For 14 crystals of four elements, densities of states near the Fermi level were calculated with optB88-vdW using VASP. The results are tabulated below. The calculations use structures relaxed with PBEsol. The mean atomic mass is derived from the formula rather than computed.

```
crystal     structure  DOS within 0.2 eV of the Fermi level (states/eV per atom)  mean atomic mass (u)
PtIrSiGe       Pmn2_1                                                      0.142                 122.0
TaMnSi2Pb2       C2/m                                                      0.613                 117.7
NbMnSi2Pb2       C2/m                                                      0.632                 103.1
MgZnAgPb        F-43m                                                      0.469                 101.2
YPbPS          P4/mmm                                                      0.062                  89.8
Si2SnPbC2        Imm2                                                      0.194                  67.7
TaSi2SnC2        Imm2                                                      0.406                  63.3
BaNb2PbO6      P4/mmm                                                      0.301                  62.6
Sr2HfRuO6        I4/m                                                      0.277                  55.1
Cr2FeRuN       P4/mmm                                                      1.199                  55.0
LiYAgP2          Pmmm                                                      0.378                  53.1
CoNiRuSi6        P3m1                                                      0.362                  43.0
ZnCu2SiO4       P-3m1                                                      0.363                  35.6
AlCuSO            R3m                                                      0.101                  34.6
```

No clear link between the density of states near the Fermi level and the mean atomic mass appears here. The mean density of states near the Fermi level is 0.613 states/eV per atom for the 3 crystals that contain ruthenium and 0.333 states/eV per atom for the remainder.